### Crystals of space group R-3c that contain oxygen: band gaps

This table contains 9 crystals of space group R-3c that contain oxygen with their band gaps, calculated with AM05 in SIESTA. All structures had been relaxed beforehand using r2SCAN. Mean atomic mass is derived from the formula, not from the calculations.

```
crystal  band gap (eV)  mean atomic mass (u)
V2O3              0.00                    30
K6Br4O            1.99                    52
In2O3             1.05                    56
Cs6Br4O           2.08                   103
TaAgO3            1.80                    67
Al2O3             6.20                    20
Ga2O3             2.65                    37
AgNbO3            1.17                    50
Rb6Br4O           1.79                    77
```

Band gap: maximum 6.20 eV for Al2O3, minimum 0.00 eV for V2O3. In this table, band gap does not follow mean atomic mass in any clear way. Band gap neither rises nor falls consistently down the group in the series K6Br4O 1.99 eV, Rb6Br4O 1.79 eV, Cs6Br4O 2.08 eV. Measured band gaps are usually larger than those obtained with AM05.